# Crystals of space group R3m: minimum direct gaps

Using GPAW and SCAN, the minimum direct gaps were calculated for 8 crystals of space group R3m. The results are tabulated below. The geometries were taken from an earlier relaxation performed with PBE+D3(BJ). The mean atomic mass given in the table is derived from the composition alone.

```
crystal  minimum direct gap (eV)  mean atomic mass (u)
InTe                        0.40                 121.2
In2TeSe                     0.29                 109.1
GaTe                        0.69                  98.7
YBiSe2S                     1.35                  97.6
WS2                         1.96                  82.7
GaBiCS                      1.51                  80.7
Al2TeSe                     1.80                  65.1
MoS2                        1.85                  53.4
```

A larger minimum direct gap usually goes with a lower mean atomic mass in this table. A case that does not fit is the comparison of WS2 (minimum direct gap 1.96 eV, mean atomic mass 82.7 u) with Al2TeSe (minimum direct gap 1.80 eV, mean atomic mass 65.1 u), where the larger minimum direct gap is accompanied by a higher mean atomic mass. Splitting the table by whether the crystals contain sulfur gives mean minimum direct gaps of 1.67 eV for those 4 and 0.80 eV for the rest.